## Crystals of space group R3m, band gaps

The table lists the band gaps of 13 crystals of space group R3m, calculated with PBEsol in Elk. The crystal structures had been relaxed with r2SCAN beforehand. Mean atomic masses are obtained from the formulas, independently of any calculation.

| crystal | mean atomic mass (u) | band gap (eV) |
|---|---|---|
| HfGeO3 | 59.8 | 3.541 |
| Ga2SbP | 73.0 | 0.000 |
| InAgSn | 113.8 | 0.000 |
| AgGaS2 | 60.4 | 0.609 |
| BiAs | 142.0 | 0.000 |
| SbAs | 98.3 | 0.000 |
| AgAuSn | 141.2 | 0.000 |
| B2SbP | 43.6 | 0.325 |
| HfPbO3 | 86.7 | 2.936 |
| HfSnO3 | 69.0 | 2.671 |
| Al2O3 | 20.4 | 4.164 |
| TiWSiC | 68.0 | 0.000 |
| GaBP2 | 35.6 | 0.395 |

Crystals with a higher mean atomic mass mostly have a smaller band gap. Compare HfPbO3 with B2SbP: the mean atomic mass is 86.7 u and 43.6 u, so HfPbO3 has the higher mean atomic mass. The band gap of HfPbO3 (2.936 eV) is nevertheless larger than that of B2SbP (0.325 eV). The 4 crystals that contain oxygen have a mean band gap of 3.328 eV. The others have a mean of 0.148 eV. The mean atomic mass is almost equal for HfGeO3 and AgGaS2, at 59.8 u and 60.4 u. Their band gap differs clearly: 3.541 eV against 0.609 eV. The values HfGeO3 3.541 eV, HfSnO3 2.671 eV, HfPbO3 2.936 eV show no steady trend in the band gap down the group.

As a rule, PBEsol underestimates band gaps relative to measurement.